Calculated effective electron mass and band gap of crystals that contain selenium

The following table contains the effective electron mass and band gap of 11 crystals that contain selenium. All values are calculated, using PBE+D3(BJ) in CP2K. Prior to these calculations, all structures had been relaxed using PBE. The band gaps from PBE+D3(BJ) should be read with the usual reservation that they are typically smaller than those measured.

| crystal | structure | electron mass (mₑ) | band gap (eV) |
|---|---|---|---|
| ZnCd3Te2Se2 | Cmm2 | 0.05 | 0.462 |
| ZnCd3Te3Se | R3m | 0.05 | 0.562 |
| Mg2ZnCd3Se5S | P3m1 | 0.12 | 0.865 |
| Mg2Zn3CdSe5S | P3m1 | 0.13 | 1.037 |
| Mg3CdTe2Se2 | Cmm2 | 0.14 | 1.309 |
| Zn6SeS5 | P3m1 | 0.15 | 1.455 |
| CaIn2Se4 | I-42m | 0.18 | 0.998 |
| Cd3Pb3Te4Se2 | P3m1 | 0.34 | 0.529 |
| TeSeO6 | P2_1/c | 0.62 | 0.786 |
| Te3SeO12 | P-1 | 0.68 | 0.796 |
| TeSe3O12 | P-1 | 0.68 | 0.664 |

For these crystals, knowing the effective electron mass gives little indication of the band gap. Averaged over the 3 crystals that contain oxygen, the effective electron mass is 0.66 mₑ. For the others the average is 0.15 mₑ.